Calculated mean nearest-neighbour distance and density of crystals that contain indium

For 12 crystals that contain indium, the mean nearest-neighbour distance and density were calculated with PBE using GPAW, and the results are collected in the following table. Unlike the other columns, the mean atomic mass is not calculated but is fixed by the chemical formula.

| crystal | mean atomic mass (u) | mean nearest-neighbour distance (Å) | density (g/cm³) |
|---|---|---|---|
| InPt5As (P4/mmm) | 166.4 | 2.64 | 16.417 |
| In2AuSb2 (P-3m1) | 134.0 | 3.16 | 8.710 |
| In2NiPdSn4 (P-3m1) | 108.7 | 2.73 | 7.572 |
| LuAlIn2 (P4/mmm) | 107.9 | 3.15 | 8.012 |
| LiIn3 (P6_3/mmc) | 87.8 | 3.19 | 6.113 |
| InCuTeS (I2_12_12_1) | 84.5 | 2.47 | 5.348 |
| Ga2InAs3 (I-4m2) | 79.8 | 2.54 | 5.150 |
| KInSe2 (I-42d) | 78.0 | 2.79 | 3.786 |
| LiInTl2Cl6 (P-3m1) | 74.3 | 2.70 | 4.324 |
| Mn6AlIn (Pm-3) | 58.9 | 2.27 | 7.829 |
| ScAl2In (P4/mmm) | 53.4 | 2.99 | 4.647 |
| MgScInC2 (P-4m2) | 41.6 | 2.30 | 4.216 |

In this set, InPt5As stands at the top in density, with 16.417 g/cm³, and KInSe2 at the bottom, with 3.786 g/cm³. A higher density usually goes together with a higher mean atomic mass in this table. A case that does not fit is that of Mn6AlIn and InCuTeS. The density is 7.829 g/cm³ for Mn6AlIn and 5.348 g/cm³ for InCuTeS, and the mean atomic mass is 58.9 u and 84.5 u, so the crystal with the higher density here has the lower mean atomic mass. The lower density of InCuTeS compared with Mn6AlIn comes from the space its atoms occupy. The volume per atom is 26.24 Å³ for InCuTeS and 12.50 Å³ for Mn6AlIn, which outweighs the heavier atoms of InCuTeS. ScAl2In also departs from the tendency. Its density of 4.647 g/cm³ is higher than the 3.786 g/cm³ of KInSe2, yet its mean atomic mass, 53.4 u, is lower than that of KInSe2, which is 78.0 u. Although its atoms are heavier, KInSe2 is the less dense of the two because they take up more room, with a volume per atom of 34.20 Å³ compared with 19.10 Å³ for ScAl2In.